Calculated minimum direct gap and ionisation energy of films that contain lithium

Collected here are the minimum direct gap and ionisation energy of 17 films that contain lithium, as obtained from PBEsol calculations in GPAW. Prior to the calculations reported here, each structure was relaxed with PBE.

| crystal | crystal structure | film | minimum direct gap (eV) | ionisation energy (eV) |
|---|---|---|---|---|
| LiYNCl(11-20) | R3m | 3.5 Å | 2.1 | 3.696 |
| Li2SnN2(10-11) | P-3m1 | 7.6 Å | 1.4 | 3.930 |
| LiMgP(10-10) | P-62m | 5.7 Å | 0.4 | 3.941 |
| LiCuO(110) | I4/mmm | 18.1 Å | 1.6 | 3.953 |
| LiBeAs(100) | – | 9 Å, Li at the surface | 1.4 | 4.267 |
| LiCdAs(110) | half-Heusler | 6.7 Å | 0.5 | 4.351 |
| LiO2(001) | Pnnm | 5.3 Å | 0.4 | 4.622 |
| NaLiC2(100) | Imm2 | 4.1 Å | 3.9 | 4.684 |
| LiInO2(001) | I4_1/amd | 9.5 Å | 1.5 | 5.280 |
| LiSi2N3(110) | Cmc2_1 | 9.2 Å | 3.8 | 5.543 |
| LiNbS3(11-20) | R3c | 12.6 Å | 0.9 | 6.101 |
| LiAg3Cl4(100) | C2/m | 12.8 Å | 1.6 | 6.101 |
| LiNO2(010) | Imm2 | 12.9 Å | 1.9 | 6.729 |
| Li2BrCl(110) | P4/mmm | 21.4 Å | 5.3 | 6.742 |
| Li4BrCl3(10-10) | – | 14 Å, Br at the surface | 4.7 | 6.829 |
| Li4Cl3F(10-10) | – | 14 Å, F at the surface | 5.7 | 7.041 |
| LiCl(10-10) | – | 14 Å, Cl at the surface | 5.7 | 7.483 |

Of all the entries, LiCl(10-10) reaches the highest ionisation energy and LiYNCl(11-20) the lowest ionisation energy, at 7.483 eV and 3.696 eV respectively. A tendency can be seen for the ionisation energy to be higher in crystals whose minimum direct gap is larger. Compared with LiNbS3(11-20), LiYNCl(11-20) has the larger minimum direct gap (2.1 eV against 0.9 eV). Even so, its ionisation energy is lower: 3.696 eV against 6.101 eV. Averaged over the 6 crystals that contain chlorine, the ionisation energy is 6.315 eV. For the remaining crystals the mean is 4.855 eV.